**Density and mean nearest-neighbour distance of crystals that contain sulfur**

For 7 crystals that contain sulfur, we collect here the density and mean nearest-neighbour distance as obtained from PET-MAD-S 1.6+D3(BJ) calculations carried out in UPET 0.3.1. Unlike the other columns, the mean atomic mass is fixed by the formula and needs no calculation.

```
crystal      structure  mean atomic mass (u)  density (g/cm³)  mean nearest-neighbour distance (Å)
Mo4SeS7             Pm                  57.3              5.2                                2.413
AlPSe2S2           P-4                  46.7              3.0                                2.149
TiSi2SnS8        P-42m                  39.9              2.9                                2.227
Sn2Se3S          P-3m1                  84.4              5.6                                2.670
ZnCu2SnSe3S         P1                  72.5              5.5                                2.350
W2TeSe2S          P3m1                 114.2              9.0                                2.523
GaTlS2            P3m1                  84.6              5.8                                2.470
```

Of all entries, Sn2Se3S shows the largest mean nearest-neighbour distance and AlPSe2S2 the smallest. Crystals with a larger mean nearest-neighbour distance tend to have a higher density as well. Not every pair follows this pattern. Although Mo4SeS7 has a larger mean nearest-neighbour distance than ZnCu2SnSe3S, 2.413 Å versus 2.350 Å, its density of 5.2 g/cm³ is lower than that of ZnCu2SnSe3S, which is 5.5 g/cm³.